Effective hole mass, formation energy, effective electron mass and mean nearest-neighbour distance for a set of crystals of space group I-4m2

VASP calculations at the r2SCAN level gave the effective hole mass, formation energy, effective electron mass and mean nearest-neighbour distance of 9 crystals of space group I-4m2 shown in the table.

| crystal | hole mass (mₑ) | formation energy (eV/atom) | electron mass (mₑ) | mean nearest-neighbour distance (Å) |
|---|---|---|---|---|
| ZnCd2Te2Se | 0.218 | -0.61 | 0.095 | 2.6704 |
| LiLaNb2O7 | 1.518 | -3.13 | 0.542 | 2.0111 |
| Y2VPO8 | 4.457 | -3.33 | 1.870 | 1.7406 |
| Zn5Se2S3 | 0.389 | -0.92 | 0.164 | 2.3724 |
| NbAlSiGeO8 | 2.323 | -2.61 | 1.920 | 1.7290 |
| Ga4InN5 | 0.338 | -0.53 | 0.137 | 1.9782 |
| HfGeSn2O8 | 1.687 | -1.92 | 0.210 | 1.9264 |
| Zn4CdO5 | 0.411 | -1.54 | 0.139 | 2.0005 |
| Mg3Hg2S5 | 0.603 | -1.06 | 0.233 | 2.4840 |

A larger effective hole mass usually goes together with a lower formation energy in this table. One exception is NbAlSiGeO8. Its effective hole mass is larger than that of LiLaNb2O7 (2.323 mₑ against 1.518 mₑ), but its formation energy, -2.61 eV/atom, is higher than that of LiLaNb2O7, -3.13 eV/atom.

Whether all of these crystals can actually be made is not shown by such calculations. Several exist only on paper.